Films that contain carbon: mean nearest-neighbour distance, density of states near the Fermi level and work function

For 10 films that contain carbon, we calculated the mean nearest-neighbour distance, density of states near the Fermi level and work function. The calculations used PBEsol and were carried out in SIESTA 5.4.2.

```
crystal         crystal structure                   film  mean nearest-neighbour distance (Å)  DOS within 0.2 eV of the Fermi level (states/eV per atom)  work function (eV)
SiC(10-10)              NiAs type                  4.9 Å                               1.9810                                                        0.2               5.777
Si3C(11-20)                   R3m                  6.8 Å                               1.9998                                                        0.3               4.711
Ti3CN2(001)                I4/mmm                 19.1 Å                               2.0927                                                        0.3               2.911
GePb2C(11-20)                 R3m                  6.2 Å                               2.1986                                                        0.4               3.359
TaNbCN(010)                  Pmm2                 11.0 Å                               2.1436                                                        0.4               3.340
Nb2CN(10-10)                P-3m1                  7.8 Å                               2.1504                                                        0.5               3.216
VC(001)                 rock salt                 12.3 Å                               2.0111                                                        0.5               4.220
TiVCN(110)                 P4/mmm                  6.2 Å                               2.0236                                                        0.6               3.481
Nb3CN2(010)                  Amm2                  9.1 Å                               2.0551                                                        0.7               3.884
Ti2Ru2SiC(001)                  –  7 Å, C at the surface                               2.1817                                                        0.7               2.723
```

In most cases, the crystals with the larger work function show the smaller mean nearest-neighbour distance. The tendency does not hold for GePb2C(11-20) and Ti3CN2(001). Of the two, GePb2C(11-20) has the larger work function, at 3.359 eV compared with 2.911 eV. But its mean nearest-neighbour distance of 2.1986 Å is larger than the 2.0927 Å of Ti3CN2(001). Of all the crystals here, GePb2C(11-20) has the largest mean nearest-neighbour distance, at 2.1986 Å. SiC(10-10) has the smallest, at 1.9810 Å.